### Calculated volume per atom and formation energy across crystals of space group R-3m that contain selenium

The table lists the volume per atom and formation energy of 10 crystals of space group R-3m that contain selenium, which we calculate with PBE in VASP. The formula alone fixes the mean atomic mass, so the calculations do not affect it.

```
crystal   mean atomic mass (u)  volume per atom (Å³)  formation energy (eV/atom)
MgZnSe2                   61.9                 20.16                       −0.80
ZnGeSe2                   74.0                 21.07                       −0.31
Zn4SnSe5                  77.5                 20.83                       −0.41
BaMgSe2                   79.9                 28.40                       −1.54
HgPSe2                    97.4                 22.35                        0.10
HfSnSe4                  102.2                 25.20                       −0.60
Cd2TeSe                  107.8                 26.18                       −0.36
Sn4Te3Se                 117.1                 31.55                       −0.32
Pb7Se5S2                 136.4                 29.16                       −0.56
HgPb3Se4                 142.3                 28.55                       −0.43
```

In this table, the mean atomic mass and the formation energy show no clear relation. The table places HgPSe2 at the top in formation energy, with 0.10 eV/atom, and BaMgSe2 at the bottom, with −1.54 eV/atom.